### Surface energy, density of states near the Fermi level and work function of films with (010) faces

Below are calculated surface energy, density of states near the Fermi level and work function for 14 films with (010) faces. Method: PBEsol, program: Quantum ESPRESSO.

| crystal | crystal structure | film | surface energy (J/m²) | DOS within 0.2 eV of the Fermi level (states/eV per atom) | work function (eV) |
|---|---|---|---|---|---|
| Si3Ge4C(010) | Cm | 7.5 Å | 0.893 | 0.1 | 4.554 |
| NiCu5(010) | Cmmm | 5.3 Å | 1.825 | 0.4 | 4.786 |
| CoB4(010) | Pnnm | 10.6 Å | 3.550 | 0.4 | 5.530 |
| Ti2CN(010) | Pmmn | 4.2 Å | 1.828 | 0.4 | 3.188 |
| TiTaAl4(010) | Amm2 | 7.8 Å | 1.960 | 0.5 | 4.406 |
| Ta2Si3Ge(010) | Amm2 | 4.6 Å | 2.073 | 0.6 | 4.438 |
| TiWSi4(010) | Amm2 | 8.4 Å | 2.026 | 0.6 | 4.669 |
| Ag2W3(010) | Fmmm | 4.4 Å | 2.155 | 0.6 | 4.533 |
| CaSb2(010) | Cmcm | 6.4 Å | 0.771 | 0.8 | 4.058 |
| Ca2In(010) | Pnma | 10.6 Å | 0.726 | 0.9 | 3.165 |
| Nb2WMo3(010) | Cmm2 | 6.8 Å | 3.039 | 1.0 | 4.798 |
| TiNi(010) | P2_1/m | 9.9 Å | 2.415 | 1.0 | 4.367 |
| W2Mo3(010) | Fmmm | 6.7 Å | 3.415 | 1.0 | 4.887 |
| WMo(010) | Cmmm | 4.4 Å | 3.221 | 1.1 | 4.556 |

Crystals with a higher surface energy mostly have a larger work function as well, though not in every case. TiNi(010) and NiCu5(010) go against this. TiNi(010) has the higher surface energy of the two (2.415 J/m² against 1.825 J/m²), yet its work function is smaller: 4.367 eV against 4.786 eV.